Using MACE and MACE-MPA-0, we calculated the surface energy and mean nearest-neighbour distance for 17 films with (11-20) faces, and the table shows the results.

| crystal | crystal structure | film | surface energy (J/m²) | mean nearest-neighbour distance (Å) |
|---|---|---|---|---|
| NiPd(11-20) | WC type | 6.6 Å | 1.62 | 2.475 |
| TiMnSbAs(11-20) | P3m1 | 7.5 Å | 1.11 | 2.566 |
| GaInCu2O4(11-20) | P-3m1 | 7.8 Å | 0.74 | 1.906 |
| ZrTaCN(11-20) | P3m1 | 9.4 Å | 2.53 | 2.172 |
| Sc2CO(11-20) | P-6m2 | 5.7 Å | 1.37 | 2.111 |
| MgMoN2(11-20) | P6_3/mmc | 5.8 Å | 2.05 | 2.027 |
| AlGa2P2N(11-20) | P3m1 | 7.3 Å | 0.53 | 2.124 |
| FeCoSi4(11-20) | R-3m | 7.6 Å | 1.54 | 2.287 |
| EuGdO2(11-20) | R3m | 3.8 Å | 0.52 | 2.240 |
| MoAs(11-20) | P6_3/mmc | 6.6 Å | 1.52 | 2.453 |
| Co2NiPd(11-20) | R-3m | 5.1 Å | 1.99 | 2.417 |
| GaP(11-20) | wurtzite | 11.6 Å | 0.67 | 2.354 |
| MgSiO3(11-20) | R3c | 7.3 Å | 0.84 | 1.740 |
| NaSn2As2(11-20) | R-3m | 4.1 Å | 0.39 | 2.691 |
| TaNbSi(11-20) | P3m1 | 5.0 Å | 1.79 | 2.536 |
| NiRuSi4(11-20) | R-3m | 5.8 Å | 1.24 | 2.338 |
| LiRh(11-20) | WC type | 5.3 Å | 1.52 | 2.577 |

NaSn2As2(11-20) has the largest mean nearest-neighbour distance in the table, at 2.691 Å, and MgSiO3(11-20) the smallest, at 1.740 Å. Whatever the mean nearest-neighbour distance, the surface energy seems to go its own way in this table.